We calculated the minimum direct gap and mean nearest-neighbour distance of 15 sheets that contain aluminium with PBEsol in GPAW, and the table collects the results.

```
crystal,minimum direct gap (eV),mean nearest-neighbour distance (Å)
AlSbTeSe2,0.56,2.7277
AlGaAu2Te2Se2,0.58,2.5295
AlGe2SbS5,0.76,2.5738
AlSbTe2Se,1.08,2.8076
AlGaIn2Se6,1.12,2.4837
AlGa2Sb3S9,1.14,2.5056
ZnAl2Se4,1.32,2.3965
Al3GaIn2S9,1.60,2.3617
ZnAl2S4,1.65,2.2597
ZnAl2O4,1.67,1.8014
AlBP2,1.75,1.9644
Al3P2N,1.85,1.9620
Al4Se3S,2.04,2.4005
MgAl2S4,2.13,2.2662
AlClO,6.13,2.0189
```

The mean nearest-neighbour distance ranges from 1.8014 Å for ZnAl2O4 to 2.8076 Å for AlSbTe2Se. A larger minimum direct gap tends to go with a smaller mean nearest-neighbour distance in this table.

The tendency does not hold for Al4Se3S and ZnAl2S4. Although Al4Se3S has the larger minimum direct gap, 2.04 eV compared with 1.65 eV, its mean nearest-neighbour distance of 2.4005 Å is larger than the 2.2597 Å of ZnAl2S4. MgAl2S4 and ZnAl2O4 also do not follow the rule. Judged by minimum direct gap, MgAl2S4 ranks above ZnAl2O4 (2.13 eV against 1.67 eV), whereas its mean nearest-neighbour distance is larger than that of ZnAl2O4, at 2.2662 Å compared with 1.8014 Å. The minimum direct gap is 1.65 eV for ZnAl2S4 and 1.67 eV for ZnAl2O4, nearly the same. The mean nearest-neighbour distance, however, is 2.2597 Å for ZnAl2S4 and 1.8014 Å for ZnAl2O4.